The table below lists the mean nearest-neighbour distance and Fermi velocity of 10 crystals that contain silver, all of which were calculated with AM05 in VASP.

```
crystal            mean nearest-neighbour distance (Å)  mean Fermi velocity (×10⁵ m/s)
AgF (rock salt)                                   2.46                           2.108
V3Ag (Cu3Au type)                                 2.70                           2.423
InCuAgRu (Pmmm)                                   2.71                           3.346
MnCoAgGe (F-43m)                                  2.59                           3.456
AgRu3 (I4/mmm)                                    2.66                           3.726
MnFeAgGe (F-43m)                                  2.60                           4.102
MnAgPtGe (F-43m)                                  2.70                           5.674
AgPt (R-3m)                                       2.77                           8.541
AgAu (Pmmn)                                       2.84                          11.353
Ag3Au (I4/mmm)                                    2.87                          12.925
```

Among these crystals, Ag3Au has the largest mean nearest-neighbour distance, at 2.87 Å, while AgF has the smallest, at 2.46 Å. Looking across the table, the mean nearest-neighbour distance and the Fermi velocity mostly move together, so that a larger mean nearest-neighbour distance usually comes with a higher Fermi velocity. This tendency does not hold everywhere. InCuAgRu has a larger mean nearest-neighbour distance than MnFeAgGe (2.71 Å against 2.60 Å), yet its Fermi velocity of 3.346 ×10⁵ m/s is lower than the 4.102 ×10⁵ m/s of MnFeAgGe.